For 10 crystals that contain aluminium we calculated the densities of states near the Fermi level with r2SCAN in GPAW, and the table collects the results. The column with the mean atomic mass needs no calculation at all. You can read it off the formula.

```
crystal	structure	mean atomic mass (u)	DOS within 0.2 eV of the Fermi level (states/eV per atom)
Al2GaAuSb4	Cm	101.0	0.374
ZrAlCu	Imma	60.6	1.100
AlWMo2	Ama2	100.7	0.431
Al2In2PN3	Pmm2	44.6	0.061
AlSb	Cmcm	74.4	0.379
AlPd	Pnma	66.7	0.250
Al3CuPd3Pt	P4mm	82.4	0.307
Al4Ni2PtIr	Pmm2	76.6	0.329
Al2Pt	I4/mmm	83.0	0.224
YAl3Sb4	Pmm2	82.1	0.320
```

Of all the crystals here, ZrAlCu has the highest density of states near the Fermi level, at 1.100 states/eV per atom, and Al2In2PN3 has the lowest, at 0.061 states/eV per atom. Knowing the mean atomic mass of a crystal here doesn't let you guess its density of states near the Fermi level. There is no clear pattern between them.